The table summarizes HSE06 results from VASP for the ionisation energy and minimum direct gap of 8 films with (110) faces. The crystal structures had been relaxed beforehand with PBEsol.

| crystal | crystal structure | film | ionisation energy (eV) | minimum direct gap (eV) |
|---|---|---|---|---|
| TiC(110) | zinc blende | 11.6 Å | 3.876 | 0.9 |
| Be5Sn5Sb6P4(110) | – | 11 Å, P at the surface | 5.080 | 0.7 |
| CaCdTe2(110) | – | 9 Å, Cd at the surface | 5.819 | 1.0 |
| AlP(110) | zinc blende | 11.6 Å | 6.236 | 2.4 |
| AlN(110) | zinc blende | 6.2 Å | 6.618 | 3.9 |
| AgCl(110) | rock salt | 3.8 Å | 7.013 | 3.2 |
| LiAlH4(110) | P-43m | 8.5 Å | 7.452 | 5.3 |
| NaLiCl2(110) | P4/mmm | 5.4 Å | 7.911 | 6.6 |

The minimum direct gap spans from 0.7 eV for Be5Sn5Sb6P4(110) up to 6.6 eV for NaLiCl2(110). There is a general trend for the ionisation energy to be higher where the minimum direct gap is larger. TiC(110) does not fit this tendency: its minimum direct gap is larger than that of Be5Sn5Sb6P4(110) (0.9 eV against 0.7 eV), yet its ionisation energy is lower (3.876 eV against 5.080 eV).